Results for crystals that contain scandium: formation energies

For 7 crystals that contain scandium, formation energies were calculated with r2SCAN in GPAW and are given in the table. The mean atomic mass needed no calculation beyond the formula.

| crystal | structure | formation energy (eV/atom) | mean atomic mass (u) |
|---|---|---|---|
| YSc2Al3N6 | Cm | -1.54 | 29 |
| ScGa2Ru | Heusler | -0.59 | 71 |
| Sc2Ti2O7 | Fd-3m | -3.48 | 27 |
| Sc2SnSe4 | I-4m2 | -1.40 | 75 |
| Sc5InN6 | Cm | -1.71 | 35 |
| ScAuTe2 | P-3m1 | -0.79 | 124 |
| YSc2N3 | P2/m | -2.05 | 37 |

Where the mean atomic mass was higher, the formation energy was mostly higher too. Against this tendency, YSc2N3 had a higher mean atomic mass than YSc2Al3N6 (37 u and 29 u) but a lower formation energy (-2.05 eV/atom and -1.54 eV/atom). The formation energy ranged from -3.48 eV/atom for Sc2Ti2O7 to -0.59 eV/atom for ScGa2Ru.